### Computed shear modulus, elastic constant C13 and Poisson's ratio of selected crystals of space group P4/mmm that contain chromium

For 9 crystals of space group P4/mmm that contain chromium, the shear modulus, elastic constant C13 and Poisson's ratio given here were calculated with MACE-MPA-0, using MACE.

| crystal | shear modulus (GPa) | C13 (GPa) | Poisson's ratio |
|---|---|---|---|
| VCrCN | 143 | 122.5 | 0.2828 |
| ZrCrN2 | 101 | 115.1 | 0.2995 |
| HfCrN2 | 97 | 112.3 | 0.3101 |
| Hf5CrN6 | 112 | 166.9 | 0.3174 |
| TiCrN2 | 87 | 123.8 | 0.3177 |
| Cr5Mo3 | 104 | 178.9 | 0.3344 |
| Ta3Cr5 | 83 | 155.7 | 0.3412 |
| ZrCrRu2 | 64 | 154.3 | 0.3548 |
| NbCrN2 | 56 | 113.5 | 0.3861 |

At the upper end of the shear modulus values stands VCrCN, with 143 GPa. At the lower end stands NbCrN2, with 56 GPa. For most pairs of crystals in the table, the one with the higher shear modulus has the lower Poisson's ratio. An exception is Hf5CrN6 compared with ZrCrN2: its shear modulus is higher, 112 GPa against 101 GPa, yet its Poisson's ratio, 0.3174, is higher than the 0.2995 of ZrCrN2. For TiCrN2 87 GPa, ZrCrN2 101 GPa, HfCrN2 97 GPa, which differ only by one element moving down a group of the periodic table, the shear modulus changes direction along the series.